The values in the table were not taken from experiment but calculated with PBEsol in GPAW: they gave the band gap, elastic constant C11 and minimum optical phonon frequency of 9 crystals of space group P-4m2. The mean atomic mass in the table was not a result of the calculations but followed directly from the formula.

| crystal | band gap (eV) | mean atomic mass (u) | C11 (GPa) | min. optical phonon at Γ (cm⁻¹) |
|---|---|---|---|---|
| CsKZnSe2 | 0.7 | 79.1 | 30.71 | 33.92 |
| AlInBi2 | 0.0 | 139.9 | 65.71 | 27.30 |
| NaMgCuTe2 | 1.0 | 73.2 | 67.70 | 42.79 |
| Mg2SeS | 2.7 | 39.9 | 81.00 | 96.42 |
| MgHgS2 | 1.1 | 72.3 | 89.35 | 54.31 |
| InBSb2 | 0.0 | 92.3 | 93.09 | 36.45 |
| ScAlAs2 | 0.8 | 55.4 | 96.64 | 61.81 |
| GaInAs2 | 0.0 | 83.6 | 109.42 | 57.45 |
| ScAlP2 | 0.9 | 33.5 | 113.58 | 91.44 |

The table showed a tendency for the minimum optical phonon frequency to be higher in crystals whose elastic constant C11 was higher. One exception was GaInAs2. Its elastic constant C11 of 109.42 GPa was higher than the 81.00 GPa of Mg2SeS, but its minimum optical phonon frequency of 57.45 cm⁻¹ was lower than the 96.42 cm⁻¹ of Mg2SeS. The elastic constant C11 was highest for ScAlP2 and lowest for CsKZnSe2, with values of 113.58 GPa and 30.71 GPa.